## Crystals of two elements: effective electron mass and effective hole mass

For 8 crystals of two elements, the effective electron mass and effective hole mass are given in the following table. The values were obtained from calculations with PW91 in PySCF 2.15.1. The crystal structures used here had been relaxed beforehand with a different method, PBE. Unlike the other values, the mean atomic mass is not a calculated result. It is taken from the formula.

| crystal | structure | electron mass (mₑ) | hole mass (mₑ) | mean atomic mass (u) |
|---|---|---|---|---|
| SiC | zinc blende | 0.29 | 0.50 | 20.0 |
| Cs2Se3 | Cmc2_1 | 0.54 | 2.51 | 100.5 |
| MgSe | rock salt | 0.28 | 0.35 | 51.6 |
| HgSe | P3_221 | 0.68 | 2.47 | 139.8 |
| Cs2Te3 | Cmc2_1 | 0.53 | 1.03 | 129.7 |
| Si5Sn | P31m | 0.28 | 0.21 | 43.2 |
| MgO | rock salt | 0.33 | 0.87 | 20.2 |
| HgTe | P3_221 | 0.42 | 0.63 | 164.1 |

A mean effective electron mass of 0.50 mₑ is found for the 3 crystals that contain selenium, and one of 0.37 mₑ for all the others. It can be seen that effective electron mass and effective hole mass mostly rise together: the crystals with a larger effective electron mass usually have a larger effective hole mass. The trend does not hold everywhere. Compared with Cs2Se3, HgSe has a larger effective electron mass (0.68 mₑ against 0.54 mₑ), but its effective hole mass is smaller (2.47 mₑ against 2.51 mₑ).